# Debye temperature, mean nearest-neighbour distance and density across a set of crystals that contain oxygen

The table lists Debye temperature, mean nearest-neighbour distance and density for 16 crystals that contain oxygen. All values were calculated with MACE-MPA-0+D3(BJ) in MACE 0.3.16.

```
crystal       structure  elastic Debye temperature (K)  mean nearest-neighbour distance (Å)  density (g/cm³)
SiO2             P3_121                         561.72                                 1.62            2.630
BaNa2MgPNO8          P3                         471.04                                 1.73            3.734
LaTaSi2O8         I-4m2                         517.03                                 1.75            5.858
Mg2Zn2SiSnO8       Imm2                         538.01                                 1.89            5.005
ZnAlGaO4           Imma                         616.44                                 1.94            5.311
Ta3NbN4O4            Cm                         393.53                                 1.96            7.617
Zn2Al2GaInO8       C2/m                         570.48                                 1.96            5.512
MgZn2GaInO6          Pm                         411.27                                 1.98            5.432
Ca2TiSnO6            R3                         513.95                                 2.05            4.416
HfO2           I4_1/amd                         325.81                                 2.06            8.291
Ba2CuAgO3            Cm                         206.69                                 2.08            5.280
Sr2YFeO6          Fm-3m                         480.26                                 2.11            5.178
KLaAu4O8            I-4                         271.61                                 2.11            9.068
Y2Cu2SeSO2         Imma                         316.91                                 2.33            6.021
CsAgO              Cmcm                         130.91                                 2.37            4.819
La5YO9             P3m1                         305.39                                 2.39            6.542
```

For ZnAlGaO4, the Debye temperature is 616.44 K. No other crystal in the table reaches this value. At the other end, CsAgO has the lowest Debye temperature, 130.91 K. The data show an inverse tendency. A larger mean nearest-neighbour distance generally comes with a lower Debye temperature. The tendency does not hold for every pair. For Zn2Al2GaInO8, the mean nearest-neighbour distance is larger than for BaNa2MgPNO8 (1.96 Å and 1.73 Å), but the Debye temperature is higher (570.48 K and 471.04 K). The results say nothing about whether every crystal can be made. Some of these crystals exist only on paper.